### Table of lattice parameter b and electron mean free path at 300 K for crystals of space group Pmmn

Lattice parameter b and electron mean free path at 300 K, calculated with PBEsol in the unnamed code, for 10 crystals of space group Pmmn. Values are below.

```
crystal  b (Å)  electron mean free path at 300 K (nm)
Hf2CN     4.55                                  12.26
Ti2CN     4.24                                   8.16
CuRh      3.67                                   4.33
ZrNbC2    4.56                                   4.89
Ti3Sn     5.66                                   1.54
OsB2      4.67                                   6.72
Ti3Si     5.35                                   3.27
AlAg      3.88                                  21.69
Ti3Al     5.56                                   2.28
Zr2CN     4.60                                  10.69
```

Most crystals here follow one pattern. The larger the lattice parameter b, the shorter the electron mean free path at 300 K. A few break it. Zr2CN is an exception with respect to CuRh. Its lattice parameter b is larger (4.60 Å against 3.67 Å), but its electron mean free path at 300 K is longer (10.69 nm against 4.33 nm). For electron mean free path at 300 K, AlAg is at the top with 21.69 nm and Ti3Sn at the bottom with 1.54 nm.